**The Young's modulus and longitudinal speed of sound of crystals that contain cobalt**

In the table below are the Young's modulus and longitudinal speed of sound of 8 crystals that contain cobalt. These values were not taken from elsewhere but calculated by us with MACE-MPA-0 in MACE. No calculation stands behind the mean atomic mass, which we obtained from the formula of each crystal.

| crystal | Young's modulus (GPa) | mean atomic mass (u) | longitudinal speed of sound (km/s) |
|---|---|---|---|
| CoSb2 (Pa-3) | 100.3 | 101 | 4.2 |
| Ga6CoIr (Pmn2_1) | 130.8 | 84 | 4.6 |
| AlCo2W (P4/mmm) | 321.4 | 82 | 6.2 |
| HfCoNiSi2 (P4_2/mmc) | 224.4 | 70 | 5.8 |
| Fe3CoNi8 (Pmmm) | 262.0 | 58 | 6.3 |
| AlCo6Cu (P4/mmm) | 183.4 | 56 | 5.7 |
| Co3PdSi3Ge (Pm) | 191.4 | 55 | 6.1 |
| Al5CoNi4 (Cmmm) | 199.9 | 43 | 6.8 |

The longitudinal speed of sound ranges from 4.2 km/s for CoSb2 up to 6.8 km/s for Al5CoNi4. In most cases, the crystals whose longitudinal speed of sound is higher are also those whose Young's modulus is higher. Against this trend, Al5CoNi4 combines a higher longitudinal speed of sound than AlCo2W (6.8 km/s versus 6.2 km/s) with a Young's modulus that is lower (199.9 GPa versus 321.4 GPa).